Table: band gap, effective hole mass and effective electron mass for crystals of space group I-4m2

The table below lists the band gap, effective hole mass and effective electron mass of 7 crystals of space group I-4m2, which I calculated with WC in SIESTA 5.4.2. I should add that the structures themselves were relaxed earlier with PBE, not with the method used for these values.

```json
[
  {"crystal": "Al2Ga3As5", "band gap (eV)": 0.72, "hole mass (mₑ)": 0.11, "electron mass (mₑ)": 0.05},
  {"crystal": "MgCd4TeS4", "band gap (eV)": 0.59, "hole mass (mₑ)": 0.57, "electron mass (mₑ)": 0.11},
  {"crystal": "Al2Ga3N5", "band gap (eV)": 2.35, "hole mass (mₑ)": 0.52, "electron mass (mₑ)": 0.21},
  {"crystal": "Al2Ga3P5", "band gap (eV)": 1.44, "hole mass (mₑ)": 0.25, "electron mass (mₑ)": 0.31},
  {"crystal": "ZrSi2GeO8", "band gap (eV)": 1.03, "hole mass (mₑ)": 1.94, "electron mass (mₑ)": 0.36},
  {"crystal": "LuNbSi2O8", "band gap (eV)": 2.57, "hole mass (mₑ)": 2.81, "electron mass (mₑ)": 2.10},
  {"crystal": "LuNbSiGeO8", "band gap (eV)": 2.73, "hole mass (mₑ)": 4.09, "electron mass (mₑ)": 2.39}
]
```

I find the largest band gap for LuNbSiGeO8, at 2.73 eV, and the smallest for MgCd4TeS4, at 0.59 eV. As a rough rule, the larger the band gap, the larger the effective electron mass, with some exceptions. Compare Al2Ga3N5 and ZrSi2GeO8. The band gap is 2.35 eV for Al2Ga3N5 and 1.03 eV for ZrSi2GeO8, the effective electron mass 0.21 mₑ and 0.36 mₑ. Here the crystal with the larger band gap has the smaller effective electron mass, contrary to the trend. The mean band gap is 2.11 eV for the 3 crystals that contain oxygen and 1.27 eV for all others. Down the group, the band gap goes down without a break: Al2Ga3N5 2.35 eV, Al2Ga3P5 1.44 eV, Al2Ga3As5 0.72 eV.